# Table of density and mean nearest-neighbour distance for crystals that contain molybdenum

Calculations with PET-OMat-S in UPET 0.3.1 gave the density and mean nearest-neighbour distance shown below for 18 crystals that contain molybdenum. The mean atomic mass is given for reference. It comes from the formula, not from the calculations.

| crystal | structure | density (g/cm³) | mean atomic mass (u) | mean nearest-neighbour distance (Å) |
|---|---|---|---|---|
| TaWMo2N2 | P4mm | 13.125 | 97.5 | 2.177 |
| Cu4Mo | I4/m | 9.096 | 70.0 | 2.561 |
| HfMoP2 | P-3m1 | 8.656 | 84.1 | 2.522 |
| Rh3Mo | P6_3/mmc | 11.776 | 101.2 | 2.697 |
| Ti2MoN3 | P-3m1 | 6.638 | 39.0 | 2.126 |
| Mo6SiGe | Pm-3 | 9.378 | 84.6 | 2.524 |
| WMoSi2Ge2 | I4_1md | 9.189 | 80.2 | 2.644 |
| Hf3Nb2Mo3N8 | Pm | 10.457 | 70.1 | 2.220 |
| ZrTiIrMo | F-43m | 10.653 | 106.8 | 2.786 |
| MoTeO6 | P4/mmm | 4.771 | 39.9 | 1.905 |
| TaCoRuMo | Pmmm | 12.514 | 109.2 | 2.699 |
| HfTi2MoO8 | C222 | 5.395 | 41.5 | 2.000 |
| FeMoPbP | Pm | 9.658 | 97.5 | 2.432 |
| TaNb3Mo2 | P-3m1 | 10.392 | 108.6 | 2.802 |
| HfV2MoO8 | P2 | 5.513 | 42.0 | 1.953 |
| Ta2VMo3 | P4/mmm | 12.047 | 116.8 | 2.740 |
| WMo | CsCl type | 14.541 | 139.9 | 2.748 |
| TaWMo2Si8 | Pmmm | 7.784 | 65.1 | 2.624 |

The mean atomic mass and the mean nearest-neighbour distance tend to rise together. Where the mean atomic mass is higher, the mean nearest-neighbour distance is mostly larger. One exception is TaWMo2N2 against TaWMo2Si8: TaWMo2N2 has the higher mean atomic mass (97.5 u against 65.1 u), yet its mean nearest-neighbour distance is smaller (2.177 Å against 2.624 Å). The mean nearest-neighbour distance is largest for TaNb3Mo2, at 2.802 Å, and smallest for MoTeO6, at 1.905 Å.